Calculated elastic constant C33, estimated Vickers hardness and lattice thermal conductivity at 300 K of crystals that contain aluminium

The following table gives elastic constant C33, estimated Vickers hardness and lattice thermal conductivity at 300 K for 8 crystals that contain aluminium. The values were obtained with r2SCAN, as implemented in VASP 6.6.1.

```
crystal,C33 (GPa),estimated Vickers hardness (GPa),lattice thermal conductivity at 300 K (W/(m K))
GaAlN2 (P3m1),398,18,186
AlP (wurtzite),188,8,97
AlIn2Sb3 (P3m1),93,4,14
GaAlAs2 (P-4m2),116,7,44
GaAlAs2 (R3m),153,7,43
AlN (wurtzite),387,20,336
GaAlSb2 (R3m),111,5,41
Al2GaSbAs2 (P3m1),137,6,29
```

Of the crystals listed, GaAlN2 has the highest elastic constant C33 (398 GPa) and AlIn2Sb3 the lowest (93 GPa). As a tendency, the elastic constant C33 is higher for the crystals with a higher estimated Vickers hardness. The tendency fails for GaAlAs2 (P-4m2) and Al2GaSbAs2. Although GaAlAs2 (P-4m2) has the higher estimated Vickers hardness, 7 GPa against 6 GPa, its elastic constant C33 of 116 GPa is lower than the 137 GPa of Al2GaSbAs2.